Exercise: ionisation energy, band gap and electron affinity for a set of single layers

The table below lists the ionisation energy, band gap and electron affinity of 15 single layers, all calculated with rSCAN in VASP 6.6.1. All geometries were taken from earlier relaxations with PBEsol.

```
crystal,ionisation energy (eV),band gap (eV),electron affinity (eV)
YCl3,8.806,5.7,3.128
BiCl3,8.050,3.8,4.207
GaS,6.585,3.0,3.571
ZnSnBr6,7.476,2.5,5.004
PtS2,6.684,2.0,4.637
GaIn2Te3,5.649,1.9,3.743
ZnSnI2Br4,6.943,1.9,5.077
CdAsO3,7.699,1.7,6.045
WMo2Te2S4,5.408,1.6,3.786
PtSnS4,6.423,1.5,4.943
NbReMo2S8,5.831,1.2,4.584
NbReWMoS8,5.811,1.2,4.569
NbReW2S8,5.724,1.2,4.541
ZnSnI6,6.439,1.2,5.268
PtSnSe4,5.790,1.1,4.737
```

As a general tendency, where the ionisation energy is higher, the band gap is larger too. This does not hold for every pair. Although the ionisation energy of ZnSnI6 (6.439 eV) is higher than that of GaIn2Te3 (5.649 eV), the band gap of ZnSnI6 is smaller: 1.2 eV against 1.9 eV.

Looking down the ionisation energy column, the values run from 5.408 eV for WMo2Te2S4 up to 8.806 eV for YCl3. Splitting the table, the mean ionisation energy is 5.648 eV for the 3 crystals that contain tungsten and 6.865 eV for the remaining ones.